Calculations with PBE+rVV10L in VASP gave the mean nearest-neighbour distance and density of 8 crystals of space group Pm-3m that contain nitrogen, which are listed in the table. Mean atomic masses were taken from the formulas, not from the calculations.

```json
[
  {"crystal": "Al3InN4", "mean nearest-neighbour distance (Å)": 2.139, "density (g/cm³)": 5.34, "mean atomic mass (u)": 31},
  {"crystal": "Sc3InN4", "mean nearest-neighbour distance (Å)": 2.279, "density (g/cm³)": 5.36, "mean atomic mass (u)": 38},
  {"crystal": "Ti3InN4", "mean nearest-neighbour distance (Å)": 2.187, "density (g/cm³)": 6.24, "mean atomic mass (u)": 39},
  {"crystal": "Y3InN4", "mean nearest-neighbour distance (Å)": 2.427, "density (g/cm³)": 6.35, "mean atomic mass (u)": 55},
  {"crystal": "ZnNi3N", "mean nearest-neighbour distance (Å)": 2.032, "density (g/cm³)": 8.02, "mean atomic mass (u)": 51},
  {"crystal": "InNi3N", "mean nearest-neighbour distance (Å)": 2.091, "density (g/cm³)": 8.78, "mean atomic mass (u)": 61},
  {"crystal": "CdNi3N", "mean nearest-neighbour distance (Å)": 2.082, "density (g/cm³)": 8.84, "mean atomic mass (u)": 60},
  {"crystal": "Mn3RhN", "mean nearest-neighbour distance (Å)": 2.027, "density (g/cm³)": 8.92, "mean atomic mass (u)": 56}
]
```

Of all entries, Y3InN4 had the largest mean nearest-neighbour distance, at 2.427 Å, and Mn3RhN the smallest, at 2.027 Å. Where the mean nearest-neighbour distance was larger, the density was mostly lower. Not every pair followed it. Y3InN4 had a larger mean nearest-neighbour distance than Al3InN4 (2.427 Å against 2.139 Å), but a density of 6.35 g/cm³, which was higher than the 5.34 g/cm³ of Al3InN4.